### Table: maximum atomic spin moment, density of states near the Fermi level and degree of spin polarisation near the Fermi level for crystals that contain strontium

The table lists maximum atomic spin moment, density of states near the Fermi level and degree of spin polarisation near the Fermi level for 9 crystals that contain strontium, calculated with r2SCAN in VASP 6.6.1. The mean atomic mass is not a calculated result. It follows from the formula.

```
crystal,structure,max. spin moment of an atom (μB),DOS within 0.2 eV of the Fermi level (states/eV per atom),mean atomic mass (u),degree of spin polarisation (%)
SrMnAgAs2,I-4m2,4.06,0.26,80.1,73.7
Sr2TaFeO6,P4/mmm,4.00,0.14,50.8,67.5
SrMnCuAs2,I-4m2,3.90,0.23,71.2,99.2
Sr2FePbO6,I4/m,3.32,0.03,53.4,22.0
SrCaRu2O6,Imm2,1.44,0.28,42.6,99.9
Sr2RuSnO6,Fm-3m,1.42,0.43,49.1,99.1
SrRu2PbO6,I-42m,1.41,0.28,59.3,77.7
Sr2NbRuO6,P4/mmm,0.92,0.18,46.5,79.6
Sr2NbRuO6,I4/m,0.80,0.30,46.5,99.8
```

As a rule, where the degree of spin polarisation near the Fermi level is higher, the density of states near the Fermi level is higher too. Exceptions exist, among them SrMnCuAs2 and SrRu2PbO6. The degree of spin polarisation near the Fermi level of SrMnCuAs2 is higher (99.2 % versus 77.7 %), while its density of states near the Fermi level is lower (0.23 states/eV per atom versus 0.28 states/eV per atom). Another case: SrCaRu2O6 shows a higher degree of spin polarisation near the Fermi level than Sr2RuSnO6 does (99.9 % and 99.1 %), and still its density of states near the Fermi level, at 0.28 states/eV per atom, is lower than the 0.43 states/eV per atom of Sr2RuSnO6. The 5 crystals that contain ruthenium have a mean density of states near the Fermi level of 0.29 states/eV per atom, the rest 0.17 states/eV per atom.